We calculated the Fermi velocity and density of states near the Fermi level for 16 crystals that contain molybdenum with LDA in Elk, and the results are listed below. A different method, PBEsol, was used earlier to relax the crystal structures. You do not need a calculation for the mean atomic mass: it comes straight from the formula.

```json
[
  {"crystal": "NbMoN2", "structure": "P-6m2", "mean Fermi velocity (×10⁵ m/s)": 4.111, "DOS within 0.2 eV of the Fermi level (states/eV per atom)": 0.4, "mean atomic mass (u)": 54.2},
  {"crystal": "WMo3", "structure": "P2/m", "mean Fermi velocity (×10⁵ m/s)": 7.176, "DOS within 0.2 eV of the Fermi level (states/eV per atom)": 0.6, "mean atomic mass (u)": 117.9},
  {"crystal": "TiMoN", "structure": "P3m1", "mean Fermi velocity (×10⁵ m/s)": 4.930, "DOS within 0.2 eV of the Fermi level (states/eV per atom)": 0.4, "mean atomic mass (u)": 52.6},
  {"crystal": "TiMoN2", "structure": "R-3m", "mean Fermi velocity (×10⁵ m/s)": 5.515, "DOS within 0.2 eV of the Fermi level (states/eV per atom)": 0.5, "mean atomic mass (u)": 43.0},
  {"crystal": "AgMo", "structure": "P4/mmm", "mean Fermi velocity (×10⁵ m/s)": 5.968, "DOS within 0.2 eV of the Fermi level (states/eV per atom)": 0.7, "mean atomic mass (u)": 101.9},
  {"crystal": "NbWMo2", "structure": "P2/m", "mean Fermi velocity (×10⁵ m/s)": 7.538, "DOS within 0.2 eV of the Fermi level (states/eV per atom)": 0.5, "mean atomic mass (u)": 117.2},
  {"crystal": "TaNbMo2", "structure": "Heusler", "mean Fermi velocity (×10⁵ m/s)": 8.130, "DOS within 0.2 eV of the Fermi level (states/eV per atom)": 0.6, "mean atomic mass (u)": 116.4},
  {"crystal": "TaWMo2", "structure": "Heusler", "mean Fermi velocity (×10⁵ m/s)": 7.388, "DOS within 0.2 eV of the Fermi level (states/eV per atom)": 0.5, "mean atomic mass (u)": 139.2},
  {"crystal": "AgMo", "structure": "P4/nmm", "mean Fermi velocity (×10⁵ m/s)": 4.063, "DOS within 0.2 eV of the Fermi level (states/eV per atom)": 0.8, "mean atomic mass (u)": 101.9},
  {"crystal": "Al3Mo", "structure": "I4/mmm", "mean Fermi velocity (×10⁵ m/s)": 3.075, "DOS within 0.2 eV of the Fermi level (states/eV per atom)": 0.8, "mean atomic mass (u)": 44.2},
  {"crystal": "Al2NiMo", "structure": "Heusler", "mean Fermi velocity (×10⁵ m/s)": 3.801, "DOS within 0.2 eV of the Fermi level (states/eV per atom)": 0.8, "mean atomic mass (u)": 52.2},
  {"crystal": "MoGe2", "structure": "I4/mmm", "mean Fermi velocity (×10⁵ m/s)": 4.015, "DOS within 0.2 eV of the Fermi level (states/eV per atom)": 0.3, "mean atomic mass (u)": 80.4},
  {"crystal": "TaMo2", "structure": "I4/mmm", "mean Fermi velocity (×10⁵ m/s)": 8.079, "DOS within 0.2 eV of the Fermi level (states/eV per atom)": 0.4, "mean atomic mass (u)": 124.3},
  {"crystal": "W2Mo", "structure": "I4/mmm", "mean Fermi velocity (×10⁵ m/s)": 7.458, "DOS within 0.2 eV of the Fermi level (states/eV per atom)": 0.5, "mean atomic mass (u)": 154.5},
  {"crystal": "AgMo", "structure": "Cmmm", "mean Fermi velocity (×10⁵ m/s)": 5.654, "DOS within 0.2 eV of the Fermi level (states/eV per atom)": 0.7, "mean atomic mass (u)": 101.9},
  {"crystal": "TaNbMo2", "structure": "P2/m", "mean Fermi velocity (×10⁵ m/s)": 6.421, "DOS within 0.2 eV of the Fermi level (states/eV per atom)": 0.6, "mean atomic mass (u)": 116.4}
]
```

- There is a tendency here: a higher Fermi velocity usually goes along with a higher mean atomic mass.
- Here is one case that does not fit: the Fermi velocity is 5.515 ×10⁵ m/s for TiMoN2 and 4.015 ×10⁵ m/s for MoGe2, while the mean atomic mass is 43.0 u for TiMoN2 and 80.4 u for MoGe2, so TiMoN2 has the lower mean atomic mass of the two.
- The Fermi velocity is almost equal for NbMoN2 (4.111 ×10⁵ m/s) and AgMo (P4/nmm) (4.063 ×10⁵ m/s). Their mean atomic mass, however, differs clearly, with 54.2 u for NbMoN2 and 101.9 u for AgMo (P4/nmm).